**A comparison of Debye temperature, Young's modulus and bulk modulus in crystals that contain bismuth**

This table reports calculated Debye temperature, Young's modulus and bulk modulus for 11 crystals that contain bismuth. All values come from PBEsol calculations performed in the unnamed plane-wave code.

```
crystal            structure  elastic Debye temperature (K)  Young's modulus (GPa)  bulk modulus (GPa)
TiBiO3      cubic perovskite                          347.3                  130.6                 194
In2BiAs                I-42d                          179.6                   50.8                  44
InBiS3                   R3c                          193.1                   43.7                  60
Ca6SiBiN2              Fm-3m                          408.7                  110.9                  61
SrBiSbO6                P312                          343.5                  106.1                  87
Bi2SeO2               I4/mmm                          238.9                   90.8                  87
V4Fe4Bi3Sb             P-43m                          239.8                   91.0                 162
In2BiSbTe4              C2/m                          197.7                   62.6                  40
Gd2BiN                P4/nmm                          216.9                   86.5                  72
Li2NbBiO6               P4/m                          518.9                  185.7                 133
SrBiBrO2                Cmcm                          220.1                   55.8                  43
```

For most pairs of crystals in the table, the one with the higher Young's modulus also has the higher bulk modulus. One departure from the trend concerns In2BiSbTe4 and InBiS3. With 62.6 GPa against 43.7 GPa, In2BiSbTe4 has the higher Young's modulus, but its bulk modulus (40 GPa) is lower than that of InBiS3 (60 GPa). Averaged over the 3 crystals that contain indium, the bulk modulus is 48 GPa. The remaining crystals average 105 GPa. Bi2SeO2 and V4Fe4Bi3Sb have nearly the same Young's modulus (90.8 GPa and 91.0 GPa), yet their bulk modulus values differ clearly, at 87 GPa against 162 GPa. The bulk modulus ranges from 40 GPa for In2BiSbTe4 to 194 GPa for TiBiO3.